The table below lists 15 crystals that contain sodium with their mean nearest-neighbour distance, formation energy and band gap. All values were calculated with PBE+D3(BJ) in Quantum ESPRESSO.

| crystal | mean nearest-neighbour distance (Å) | formation energy (eV/atom) | band gap (eV) |
|---|---|---|---|
| Na4SrTe2F2 (P4/mmm) | 2.6180 | -1.60 | 0.7 |
| NaI (rock salt) | 3.1827 | -1.54 | 3.8 |
| NaI (Cmmm) | 3.1542 | -1.40 | 2.5 |
| NaAlBr4 (Cmmm) | 2.5484 | -1.40 | 2.2 |
| NaGaBr4 (Cmcm) | 2.4609 | -1.29 | 3.2 |
| NaGa2AgBr8 (Amm2) | 2.4419 | -1.06 | 2.7 |
| NaHS (Pbcm) | 1.8331 | -0.78 | 3.2 |
| Na3Sb (Fm-3m) | 3.1908 | -0.45 | 0.6 |
| NaSbTe2 (R-3m) | 3.0967 | -0.45 | 0.7 |
| NaAlTe2 (Amm2) | 2.7630 | -0.43 | 0.0 |
| NaSbTe2 (P4/mmm) | 3.0511 | -0.36 | 0.0 |
| NaHg3O2 (Pmma) | 2.2021 | -0.30 | 0.0 |
| NaSbTe2 (P3m1) | 2.8864 | -0.25 | 0.5 |
| NaAgHgTe2 (P-4m2) | 2.8897 | -0.22 | 0.0 |
| Na2Be2SbAs (P-6m2) | 2.5685 | -0.22 | 0.7 |

- Crystals with a higher formation energy tend to have a smaller band gap, though not in every case.
- The tendency does not hold for NaHS and Na4SrTe2F2. The formation energy of NaHS is -0.78 eV/atom and that of Na4SrTe2F2 is -1.60 eV/atom, but the band gap of NaHS (3.2 eV) is larger than that of Na4SrTe2F2 (0.7 eV).
- Averaged over the 6 crystals that contain tellurium, the band gap is 0.3 eV, compared with 2.1 eV for the rest.